I've put the maximum zone-centre phonon frequency without LO shift, volume per atom and formation energy of 6 crystals of space group Cmcm into the table below. The figures come from LDA calculations run in SIESTA 5.4.2.

```
crystal   max. phonon at Γ, no LO shift (cm⁻¹)  volume per atom (Å³)  formation energy (eV/atom)
Li2RuSb2                                 336.6                  20.6                     -0.1562
Ge3Sn                                    270.4                  25.5                      0.0317
SiGe3                                    400.4                  21.9                      0.0120
PbSe                                     143.9                  27.3                     -0.5392
Ge3Pb                                    264.0                  26.9                      0.1642
SnSe                                     167.9                  25.5                     -0.4747
```

PbSe has the largest volume per atom in the table, at 27.3 Å³, and Li2RuSb2 the smallest, at 20.6 Å³. The table suggests that the maximum zone-centre phonon frequency without LO shift tends to be lower in crystals whose volume per atom is larger, at least as a rule. SiGe3 has a larger volume per atom than Li2RuSb2 (21.9 Å³ against 20.6 Å³), but its maximum zone-centre phonon frequency without LO shift, 400.4 cm⁻¹, is higher than that of Li2RuSb2, 336.6 cm⁻¹.